# Computed volume per atom and net spin moment per atom for crystals of space group Imma

The table lists the volume per atom and net spin moment per atom of 7 crystals of space group Imma, calculated with r2SCAN in VASP. The mean atomic mass is not a calculated result but follows from the chemical formula.

| crystal | mean atomic mass (u) | volume per atom (Å³) | net moment per atom (μB) |
|---|---|---|---|
| MnRu | 78.0 | 13.75 | 1.819 |
| NbCoCu | 71.8 | 13.33 | 0.726 |
| TiCrAgS4 | 48.0 | 19.21 | 0.428 |
| CrCu2O4 | 34.7 | 10.20 | 0.286 |
| AlFe2O4 | 29.0 | 10.16 | 1.286 |
| Na2CrNiF7 | 26.3 | 12.21 | 0.455 |
| Al2CuO4 | 25.9 | 9.39 | 0.143 |

Values of volume per atom range from 9.39 Å³ for Al2CuO4 to 19.21 Å³ for TiCrAgS4. The mean atomic mass is usually higher where the volume per atom is larger. The trend does not hold for TiCrAgS4 and MnRu, among others: TiCrAgS4 has the larger volume per atom of the two (19.21 Å³ against 13.75 Å³) but a lower mean atomic mass (48.0 u against 78.0 u). A mean volume per atom of 9.92 Å³ holds for the 3 crystals that contain oxygen, compared with 14.62 Å³ for the remaining ones.